Calculations with LAK in VASP 6.6.1 give the degree of spin polarisation near the Fermi level and maximum atomic spin moment of the 13 crystals of space group P4/mmm shown in the table. The calculations use structures relaxed earlier with PBEsol.

\begin{tabular}{lrr}
\hline
crystal & degree of spin polarisation (\%) & max. spin moment of an atom (μB) \\
\hline
GdIn5Rh & 3 & 6.788 \\
SmIn5Rh & 62 & 5.284 \\
FeCoO2 & 100 & 3.843 \\
MnCoNi6 & 63 & 3.651 \\
FePd6Pt & 60 & 3.529 \\
Fe4Co3Pt & 40 & 3.199 \\
Fe4Co3Pd & 33 & 3.184 \\
Fe4Co3Ni & 60 & 3.128 \\
Sr2CrCoO6 & 41 & 2.521 \\
CoNi6Pt & 69 & 2.071 \\
Co2NiCu & 72 & 1.992 \\
ZnNiPt2 & 37 & 0.966 \\
Sr2NbRuO6 & 99 & 0.796 \\
\hline
\end{tabular}

Among these crystals the degree of spin polarisation near the Fermi level is highest for FeCoO2 (100 %) and lowest for GdIn5Rh (3 %). Here degree of spin polarisation near the Fermi level gives no clear indication of maximum atomic spin moment. The degree of spin polarisation near the Fermi level of FeCoO2 (100 %) is close to that of Sr2NbRuO6 (99 %), while the maximum atomic spin moment is 3.843 μB and 0.796 μB respectively.